**Table of formation energy, effective electron mass and band gap for crystals that contain selenium**

Calculations with PBE+D3(BJ) in the unnamed plane-wave code gave the formation energy, effective electron mass and band gap shown here. The table contains 6 crystals that contain selenium.

| crystal | structure | formation energy (eV/atom) | electron mass (mₑ) | band gap (eV) |
|---|---|---|---|---|
| Al4Se3S3 | P2/m | -0.9488 | 0.3 | 0.58 |
| Al5Ga3Te2Se3S3 | P3m1 | -0.5669 | 0.6 | 0.57 |
| AlInSe2 | Cm | -0.5270 | 0.3 | 1.16 |
| Sn5Se3S7 | P3m1 | -0.4838 | 0.4 | 0.44 |
| Bi4Se3S3 | P2/m | -0.4349 | 0.2 | 0.34 |
| Sn3Se5S | Cm | -0.3954 | 0.3 | 0.46 |

In most cases, the crystal with the larger band gap has the lower formation energy. Some pairs break this pattern. Against the trend, the formation energy of AlInSe2 is higher than that of Al4Se3S3, at -0.5270 eV/atom against -0.9488 eV/atom. This holds although the band gap of AlInSe2 is larger, at 1.16 eV against 0.58 eV. The band gap is almost equal for Al4Se3S3 (0.58 eV) and Al5Ga3Te2Se3S3 (0.57 eV). The formation energy is -0.9488 eV/atom for Al4Se3S3 and -0.5669 eV/atom for Al5Ga3Te2Se3S3. For the 3 crystals that contain aluminium, the band gap averages 0.77 eV. For all others it averages 0.41 eV.